### Calculated values of distance to the site's neighbours, gap between filled and empty levels and change in volume per atom for point defects in crystals that contain oxygen

For 20 point defects in crystals that contain oxygen, the distance to the site's neighbours, gap between filled and empty levels and change in volume per atom were calculated with r2SCAN using the unnamed plane-wave code. The results are given in the table below.

| crystal | crystal structure | defect | mean distance to neighbours (Å) | gap between filled and empty levels (eV) | change in volume (%) |
|---|---|---|---|---|---|
| InCu7O4 | C2/m | F-doped, cell of 36 atoms | 2.228 | 0.000 | -5.6 |
| La2O3 | P-3m1 | Sc-doped, cell of 45 atoms | 2.556 | 4.211 | -0.7 |
| CaSb2O6 | P-31m | 16.7% N | 2.074 | 1.803 | 2.1 |
| ZrO2 | P4_2/nmc | Y-doped, cell of 24 atoms | 2.276 | 0.000 | 2.0 |
| SrBiClO2 | Cmcm | 16.7% Se | 3.596 | 0.454 | 0.8 |
| Ac2BrClO2 | P4mm | S-doped, cell of 24 atoms | 3.638 | 0.763 | 0.7 |
| TaNbO5 | P2/m | V-doped, cell of 28 atoms | 1.958 | 1.789 | -1.8 |
| Cu2O | Pn-3m | 6.25% Be | 1.521 | 0.000 | -2.4 |
| TiNiO3 | R-3 | 12.5% Fe | 2.082 | 0.366 | 0.4 |
| MgO | rock salt | Ge-doped, cell of 54 atoms | 2.234 | 3.313 | 1.9 |
| Ag2O3 | Fdd2 | 12.5% In | 2.154 | 0.424 | 0.7 |
| TiZnO3 | R-3 | Sn-doped, cell of 40 atoms | 2.066 | 3.509 | 1.4 |
| LiTaO3 | R3c | Zn-doped, cell of 70 atoms | 2.156 | 0.000 | 0.6 |
| CaNi4O8 | R-3m | F-doped, cell of 26 atoms | 2.078 | 0.000 | -0.3 |
| LiNbO3 | R3c | 7.14% Cu | 2.385 | 1.655 | 0.5 |
| Mg2TiGeO6 | R3 | Si-doped, cell of 40 atoms | 1.819 | 3.777 | -1.2 |
| ZnGa2O4 | spinel | Pb-doped, cell of 28 atoms | 2.258 | 0.000 | 5.2 |
| PbTiO3 | P4mm | Zr-doped, cell of 40 atoms | 2.271 | 0.000 | -0.7 |
| WO3 | P6/mmm | 11.1% Mn | 1.850 | 0.000 | -1.1 |
| Ta2O5 | Cmmm | 5% Se | 2.659 | 1.933 | 1.7 |

The data gave no indication that the gap between filled and empty levels and the change in volume per atom were related.